For 16 crystals that contain oxygen we have calculated the degree of spin polarisation near the Fermi level and maximum atomic spin moment with PBE, using CP2K, and the results are collected in the following table. A word on the structures: they were relaxed with PBEsol before the calculations reported here. One column stands apart: the mean atomic mass is fixed by the formula and is not a result of the calculations.

```
crystal                    mean atomic mass (u)  degree of spin polarisation (%)  max. spin moment of an atom (μB)
ReWPb2O6 (Fm-3m)                          88.04                            30.54                             1.511
La2ScRuO6 (Fm-3m)                         51.98                            74.27                             0.798
ScMn2InO6 (P-3m1)                         36.56                             9.97                             3.806
VO2 (I4_1/amd)                            27.65                            98.98                             1.205
RuSnPb2O6 (I4/m)                          73.02                            92.17                             1.394
SrFeTeO (Cmcm)                            71.77                            42.32                             2.971
SrZrFe2O6 (R32)                           38.65                            66.12                             3.094
Cr2AuBiO6 (Pmm2)                          60.59                           100.00                             2.169
RuPbSO3 (Amm2)                            64.72                            11.32                             0.951
InFeO3 (cubic perovskite)                 43.73                            51.25                             2.655
VAlO3 (R-3)                               25.18                           100.00                             2.106
Ba2FeWO6 (Fm-3m)                          61.03                           100.00                             3.824
Sr2CuSbO6 (Fm-3m)                         45.65                            67.80                             1.001
MnSbO3 (P6_3/mmc)                         44.94                            86.81                             3.918
BaYCrCuO5 (P4mm)                          46.86                            76.10                             2.773
VAl2BiO6 (R3)                             40.99                           100.00                             2.132
```

One looks in vain here for a clear link between the mean atomic mass and the degree of spin polarisation near the Fermi level.